## Table of volume per atom, maximum atomic spin moment and density for crystals of space group Amm2

For 12 crystals of space group Amm2, the table gives the volume per atom, maximum atomic spin moment and density as calculated with r2SCAN in VASP. We take the mean atomic mass from the formula, not from the calculations.

| crystal | mean atomic mass (u) | volume per atom (Å³) | max. spin moment of an atom (μB) | density (g/cm³) |
|---|---|---|---|---|
| LiHf2FeO6 | 52 | 13.447 | 4.039 | 6.4 |
| NaHf2FeO6 | 53 | 13.498 | 4.033 | 6.5 |
| KHf2FeO6 | 55 | 13.636 | 4.032 | 6.7 |
| FeNiCu5Pt | 78 | 12.092 | 3.228 | 10.8 |
| Fe2NiCu4Pt | 77 | 12.212 | 3.213 | 10.5 |
| Fe3CoNi4B4 | 42 | 8.822 | 2.598 | 7.9 |
| CoNi2Pd3 | 83 | 13.179 | 2.226 | 10.4 |
| Zr3V2MoSi3 | 62 | 16.739 | 1.707 | 6.1 |
| FeCo2NiB4 | 34 | 7.758 | 1.189 | 7.4 |
| ZnCuSn4O10 | 48 | 13.111 | 0.680 | 6.0 |
| Ti3Al2Ni2Cu3 | 51 | 13.452 | 0.647 | 6.2 |
| IrWO5 | 65 | 13.159 | 0.000 | 8.2 |

At the top of the range for maximum atomic spin moment stands LiHf2FeO6 with 4.039 μB. At the bottom stands IrWO5 with 0.000 μB. The maximum atomic spin moment does not follow the volume per atom in any clear way here. The volume per atom of NaHf2FeO6 (13.498 Å³) is close to that of Ti3Al2Ni2Cu3 (13.452 Å³), while their maximum atomic spin moments differ clearly: 4.033 μB against 0.647 μB.